**Crystals of space group P312: lattice parameter a, elastic constant C11 and bulk modulus**

For 16 crystals of space group P312, we calculated the lattice parameter a, elastic constant C11 and bulk modulus with MACE-MPA-0, using MACE. The results are collected in the table that follows.

```
crystal       a (Å)  C11 (GPa)  bulk modulus (GPa)
Al7Ni3WMo    4.8165      180.7              134.74
LuTiSO6      4.8433      270.6              154.69
Al10WMo      4.8832      243.1              146.40
TiAl10W      4.9051      208.1              128.97
NbAl10W      4.9190      237.9              142.91
Al7Ir3WMo    4.9229      266.1              173.10
PbSbPO6      5.0224      244.9              106.71
LuTiSeO6     5.0685      227.1              141.91
LuTiTeO6     5.2475      250.4              148.79
CaBiAsO6     5.2601      226.8              102.39
BaBiAsO6     5.3293      177.6               80.69
CaHfMoO6     5.3386      225.5               92.75
InAg5PO6     5.5315      200.1              130.64
InAg5SbO6    5.7802      151.3              110.91
InAg5BiO6    5.9937       95.6               78.63
Co2Cu3AuSn6  7.1477      121.0               81.86
```

No crystal here exceeds Co2Cu3AuSn6 in lattice parameter a, which reaches 7.1477 Å, and none falls below Al7Ni3WMo, at 4.8165 Å. The lattice parameter a and the bulk modulus are broadly linked in an inverse way, in that crystals with a larger lattice parameter a mostly show a lower bulk modulus. One exception is Al7Ir3WMo. Its lattice parameter a of 4.9229 Å is larger than the 4.8165 Å of Al7Ni3WMo, but its bulk modulus, at 173.10 GPa, is higher than that of Al7Ni3WMo, at 134.74 GPa. Likewise, when LuTiTeO6 is compared with TiAl10W, the lattice parameter a is larger for LuTiTeO6 (5.2475 Å, against 4.9051 Å for TiAl10W), but the bulk modulus of LuTiTeO6 is higher than that of TiAl10W, with 148.79 GPa against 128.97 GPa. In the series LuTiSO6 4.8433 Å, LuTiSeO6 5.0685 Å, LuTiTeO6 5.2475 Å, only one element changes, moving down a group of the periodic table, and the lattice parameter a rises at every step. Although LuTiTeO6 and CaHfMoO6 share almost the same lattice parameter a, 5.2475 Å and 5.3386 Å, the bulk modulus of LuTiTeO6 is 148.79 GPa and that of CaHfMoO6 is 92.75 GPa. The 5 crystals that contain aluminium have a mean lattice parameter a of 4.8893 Å, while the rest average 5.5057 Å.